# The volume per atom and density of crystals with the spinel structure

Calculations with LDA+U in Quantum ESPRESSO give the volume per atom and density of the 6 crystals with the spinel structure listed below. The column of mean atomic masses is derived from the formulas rather than computed.

```
crystal,volume per atom (Å³),density (g/cm³),mean atomic mass (u)
MgAl2O4,9.27,3.6,20.32
Mg2SiO4,9.12,3.7,20.10
MnCr2S4,18.06,3.8,41.02
Cr2CdS4,18.54,4.4,49.23
ZnAl2O4,9.23,4.7,26.19
Zn2SiO4,9.37,5.6,31.83
```

The volume per atom ranges from 9.12 Å³ for Mg2SiO4 to 18.54 Å³ for Cr2CdS4. In general, the volume per atom is larger where the mean atomic mass is higher, though not in every case. Compare ZnAl2O4 with MgAl2O4: a higher mean atomic mass for ZnAl2O4 (26.19 u against 20.32 u) comes with a smaller volume per atom (9.23 Å³ against 9.27 Å³).